# The density of states near the Fermi level and Fermi velocity of crystals that contain gallium

The following table gives calculated values for 7 crystals that contain gallium: the density of states near the Fermi level and Fermi velocity, obtained with WC in Elk 10.4.9. The structures used here come from an earlier relaxation with r2SCAN. Unlike the other columns, the mean atomic mass comes from the formula alone and was not calculated.

```
crystal               mean atomic mass (u)  DOS within 0.2 eV of the Fermi level (states/eV per atom)  mean Fermi velocity (×10⁵ m/s)
Ga2TeS (P4/mmm)                         75                                                        0.4                            8.87
Ga2Pt (antifluorite)                   112                                                        0.4                           10.33
YGa2 (P6/mmm)                           76                                                        0.4                            6.49
ScGaPt2 (Heusler)                      126                                                        0.4                            7.01
Ti2GaMo (P4/mmm)                        65                                                        0.7                            3.59
Ta3Ga (Cmmm)                           153                                                        0.9                            4.34
V3Ga (Cmmm)                             56                                                        1.0                            3.02
```

- Crystals with a higher Fermi velocity tend to have a lower density of states near the Fermi level, though not without exception.
- The trend does not hold for Ta3Ga and Ti2GaMo. Although Ta3Ga has the higher Fermi velocity, 4.34 ×10⁵ m/s compared with 3.59 ×10⁵ m/s, its density of states near the Fermi level of 0.9 states/eV per atom is higher than that of Ti2GaMo, 0.7 states/eV per atom.
- No crystal in the table has a Fermi velocity above that of Ga2Pt, which is 10.33 ×10⁵ m/s, and none has one below that of V3Ga, which is 3.02 ×10⁵ m/s.